On the density, lattice parameter c, density of states near the Fermi level and mean nearest-neighbour distance of crystals of the WC type

Each of the 13 crystals of the WC type in the table has been treated with PBE+rVV10L in VASP 6.6.1, and the density, lattice parameter c, density of states near the Fermi level and mean nearest-neighbour distance given there are the results of these calculations.

| crystal | density (g/cm³) | c (Å) | DOS within 0.2 eV of the Fermi level (states/eV per atom) | mean nearest-neighbour distance (Å) |
|---|---|---|---|---|
| NbC | 7.54 | 2.8708 | 0.83 | 2.27 |
| LiRh | 6.90 | 4.3366 | 0.79 | 2.65 |
| VC | 5.63 | 2.6722 | 0.68 | 2.11 |
| InNi | 8.78 | 3.9713 | 0.62 | 2.67 |
| MoN | 9.02 | 2.8483 | 0.56 | 2.18 |
| AuPt | 19.69 | 4.8388 | 0.52 | 2.81 |
| InAu | 11.27 | 3.5374 | 0.40 | 2.85 |
| InCu | 8.22 | 4.1649 | 0.33 | 2.77 |
| InAg | 8.88 | 4.6598 | 0.30 | 2.98 |
| NbP | 6.47 | 3.3399 | 0.25 | 2.54 |
| MoC | 8.67 | 2.8208 | 0.21 | 2.19 |
| WC | 15.55 | 2.8438 | 0.15 | 2.20 |
| NbN | 8.18 | 2.8764 | 0.11 | 2.23 |

- The lattice parameter c ranges from 2.6722 Å for VC to 4.8388 Å for AuPt.
- Crystals with a larger lattice parameter c tend to have a larger mean nearest-neighbour distance as well.
- Counter to this trend, the lattice parameter c of LiRh (4.3366 Å) is larger than that of InAu (3.5374 Å), and yet the mean nearest-neighbour distance of LiRh (2.65 Å) is smaller than that of InAu (2.85 Å).